Summary of electron affinity and minimum direct gap in films that contain antimony

This table covers 8 films that contain antimony. Their electron affinity and minimum direct gap were calculated in GPAW 26.7.0 at the WC level. Before these calculations, the crystal structures were relaxed with r2SCAN.

| crystal | crystal structure | film | electron affinity (eV) | minimum direct gap (eV) |
|---|---|---|---|---|
| GaIn2SbAs2(010) | Imm2 | 12.9 Å | 4.07 | 0.5 |
| AlGaSbAs(11-20) | R3m | 8.3 Å | 4.09 | 1.1 |
| InSb(11-20) | wurtzite | 9.2 Å | 3.61 | 1.1 |
| Ga3In2Sb5(100) | Imm2 | 6.7 Å | 4.35 | 0.4 |
| InAlSb2(11-20) | P3m1 | 8.9 Å | 3.90 | 1.3 |
| GaSb(10-10) | wurtzite | 11.2 Å | 4.10 | 0.6 |
| Ge2BiSbTe5(010) | Cm | 6.1 Å | 3.63 | 0.9 |
| PbSbS2Br(100) | C2/m | 6.8 Å | 4.63 | 0.5 |

Broadly, a larger minimum direct gap goes with a smaller electron affinity in this set. AlGaSbAs(11-20) runs against this trend: its minimum direct gap is larger than that of Ge2BiSbTe5(010) (1.1 eV against 0.9 eV), yet its electron affinity, at 4.09 eV, is larger than the 3.63 eV of Ge2BiSbTe5(010). For the 4 crystals that contain gallium, the mean minimum direct gap is 0.7 eV, compared with 1.0 eV for all other entries. The largest minimum direct gap in the table belongs to InAlSb2(11-20) (1.3 eV), the smallest to Ga3In2Sb5(100) (0.4 eV).